For 19 films that contain sulfur, the surface energy and mean nearest-neighbour distance given below were calculated with PET-MAD-S 1.6 using UPET.

| crystal | crystal structure | film | surface energy (J/m²) | mean nearest-neighbour distance (Å) |
|---|---|---|---|---|
| Pb3SeS2(11-20) | P-3m1 | 4.3 Å | 0.22 | 2.73 |
| Mg3HgTe3S(11-20) | P3m1 | 8.9 Å | 0.26 | 2.63 |
| ZnPbS2(11-20) | R3m | 3.9 Å | 0.29 | 2.37 |
| ZnHg4S5(11-20) | R3m | 6.2 Å | 0.30 | 2.43 |
| Mg2TeS(11-20) | P3m1 | 10.7 Å | 0.35 | 2.53 |
| Na2Bi2TeS3(010) | Cm | 8.3 Å | 0.36 | 2.66 |
| Cd3SeS2(11-20) | P3m1 | 6.4 Å | 0.45 | 2.51 |
| Al3GaS6(010) | Cm | 3.6 Å | 0.46 | 2.21 |
| MgZn2CdS4(11-20) | P3m1 | 6.0 Å | 0.52 | 2.32 |
| CdAg2SiS4(100) | I-42m | 5.5 Å | 0.55 | 2.23 |
| TiAg4S4(100) | I-42m | 8.8 Å | 0.56 | 2.37 |
| WSO(100) | Cmmm | 13.8 Å | 0.58 | 2.09 |
| KYS2(11-20) | R-3m | 4.1 Å | 0.61 | 2.73 |
| PbS(110) | rock salt | 6.4 Å | 0.68 | 2.90 |
| GaAg2BS4(100) | I-4 | 13.7 Å | 0.69 | 2.12 |
| CoSbS(001) | Pbca | 17.3 Å | 0.91 | 2.30 |
| Rb2PtS2(100) | Immm | 5.5 Å | 0.94 | 2.66 |
| Ti3S4(0001) | P6_3/m | 6.7 Å | 0.95 | 2.33 |
| Mg2ZnS3(11-20) | P-3m1 | 5.4 Å | 1.08 | 2.47 |

Across the table, the mean nearest-neighbour distance and the surface energy vary without a recognizable connection. Among the crystals listed, PbS(110) has the largest mean nearest-neighbour distance, at 2.90 Å, and WSO(100) the smallest mean nearest-neighbour distance, at 2.09 Å.